### Surface energy, density of states near the Fermi level and mean nearest-neighbour distance across films that contain nitrogen

Calculations with LDA in VASP supplied the surface energy, density of states near the Fermi level and mean nearest-neighbour distance for the 9 films that contain nitrogen listed here.

```
crystal,crystal structure,film,surface energy (J/m²),DOS within 0.2 eV of the Fermi level (states/eV per atom),mean nearest-neighbour distance (Å)
VN(110),zinc blende,7.7 Å,1.985,0.873,1.8249
Cu2IN(100),I-4m2,5.3 Å,0.563,0.593,1.9657
TaWN2(11-20),P3m1,7.5 Å,1.683,0.474,1.9855
HfTiN2(110),P4/mmm,6.5 Å,1.764,0.442,2.1066
Ta2NbCN2(010),Amm2,13.7 Å,3.812,0.419,2.0533
ZrN(110),rock salt,9.6 Å,3.025,0.354,2.1903
WN(11-20),WC type,5.7 Å,2.205,0.346,2.0816
NbAlN2(11-20),P-3m1,7.2 Å,2.916,0.344,1.9861
GdN(001),rock salt,9.8 Å,1.099,0.032,2.3186
```

The density of states near the Fermi level ranges from 0.032 states/eV per atom for GdN(001) to 0.873 states/eV per atom for VN(110). A higher density of states near the Fermi level usually goes along with a smaller mean nearest-neighbour distance, although the pattern is not strict. The trend fails for HfTiN2(110) against NbAlN2(11-20): HfTiN2(110) leads in density of states near the Fermi level (0.442 states/eV per atom against 0.344 states/eV per atom), but its mean nearest-neighbour distance is larger (2.1066 Å against 1.9861 Å).